Crystals that contain zinc: melting point and mean nearest-neighbour distance

This table holds calculated melting point and mean nearest-neighbour distance for 11 crystals that contain zinc. The calculations used PBEsol as implemented in VASP. Melting was simulated with a machine-learned potential, and the result corrected to PBEsol. The mean atomic mass requires no calculation beyond the formula.

```
crystal    structure  melting point (K)  mean atomic mass (u)  mean nearest-neighbour distance (Å)
Hf2Zn         I4/mmm             1408.7                 140.8                                 2.87
ZrZn2    cubic Laves             1391.8                  74.0                                 2.72
MgZn2    cubic Laves              832.4                  51.7                                 2.71
HfZn2    cubic Laves             1340.9                 103.1                                 2.70
SrZn5         P6/mmm              920.8                  69.1                                 2.70
CaZn5         P6/mmm              974.6                  61.2                                 2.66
YZn5          P6/mmm             1079.3                  69.3                                 2.63
LiZn           Fd-3m              717.4                  36.2                                 2.62
ZnCu       CsCl type              843.4                  64.5                                 2.52
ZnGeAs2        I-42d              861.6                  72.0                                 2.44
ZnGeP2         I-42d             1032.2                  50.0                                 2.34
```

The highest melting point belongs to Hf2Zn, at 1408.7 K. The lowest melting point belongs to LiZn, at 717.4 K. A higher mean atomic mass mostly goes with a higher melting point in this table.

Compare ZnCu and ZnGeP2: mean atomic mass 64.5 u against 50.0 u, melting point 843.4 K against 1032.2 K. Despite the higher mean atomic mass, ZnCu has the lower melting point. Likewise, ZnGeAs2 has a higher mean atomic mass than CaZn5 (72.0 u, 61.2 u), and still its melting point of 861.6 K is lower than the 974.6 K found for CaZn5.